# Calculated band gap, density and lattice parameter a of crystals of space group Pmm2 that contain phosphorus

The table below gives the band gap, density and lattice parameter a of 8 crystals of space group Pmm2 that contain phosphorus, as calculated with PBE+D3 in CP2K 2026.2.

```
crystal,band gap (eV),density (g/cm³),a (Å)
GaIn5Bi5P,0.00,8.159,4.7731
LuGaAsP,0.22,5.581,4.0936
In6As4PN,0.00,5.489,4.1917
GaIn3As3P,0.00,5.178,4.2277
Al2In4As3P3,0.56,4.512,4.1495
AlGaSbP,0.24,4.160,4.1279
AlGaIn2P4,1.21,4.035,4.0238
Al4SbAsP2,0.60,3.268,4.0388
```

The lattice parameter a ranges from 4.0238 Å for AlGaIn2P4 to 4.7731 Å for GaIn5Bi5P. A tendency is apparent: the lattice parameter a is mostly smaller in those crystals where the band gap is larger. The tendency does not hold for Al2In4As3P3 and LuGaAsP. With a band gap of 0.56 eV, Al2In4As3P3 lies above LuGaAsP at 0.22 eV, yet the lattice parameter a of Al2In4As3P3 is larger, with 4.1495 Å against 4.0936 Å. The mean lattice parameter a is 4.0850 Å for the 4 crystals that contain aluminium, as against 4.3215 Å for the rest of the table.